**Table of band gap and ionisation energy for films with (11-20) faces**

For 13 films with (11-20) faces, the table gives the band gap and ionisation energy, all calculated in GPAW at the HSE06@PBE level. Before these calculations, all structures had been relaxed with PBEsol.

| crystal | crystal structure | film | band gap (eV) | ionisation energy (eV) |
|---|---|---|---|---|
| K4PdPt(11-20) | R-3m | 10.7 Å | 1.208 | 3.188 |
| NaBiSe2(11-20) | R3m | 9.8 Å | 2.048 | 5.675 |
| ZnS(11-20) | wurtzite | 5.7 Å | 3.992 | 7.037 |
| Cd2TeSe(11-20) | R3m | 4.5 Å | 2.667 | 5.987 |
| InAlN2(11-20) | R3m | 5.0 Å | 1.575 | 5.772 |
| CdHgS2(11-20) | R3m | 8.3 Å | 1.987 | 6.374 |
| AlGaInN3(11-20) | P3m1 | 6.5 Å | 2.175 | 6.245 |
| Al2InAsP2(11-20) | P3m1 | 6.0 Å | 1.112 | 5.811 |
| Al2O3(11-20) | R-3c | 4.8 Å | 4.725 | 8.045 |
| NaInS2(11-20) | R-3m | 7.6 Å | 3.282 | 6.406 |
| GaAs(11-20) | wurtzite | 8.0 Å | 1.990 | 5.527 |
| GaInN2(11-20) | – | 8 Å, In at the surface | 1.678 | 6.129 |
| GaN(11-20) | R-3m | 9.4 Å | 1.365 | 4.862 |

The ionisation energy and the band gap mostly move together, so a higher ionisation energy usually means a larger band gap. CdHgS2(11-20) doesn't follow this tendency: its ionisation energy is higher than that of Cd2TeSe(11-20) (6.374 eV against 5.987 eV), yet its band gap is smaller (1.987 eV against 2.667 eV). Al2O3(11-20) comes out on top for ionisation energy with 8.045 eV, while K4PdPt(11-20) sits at the bottom with 3.188 eV.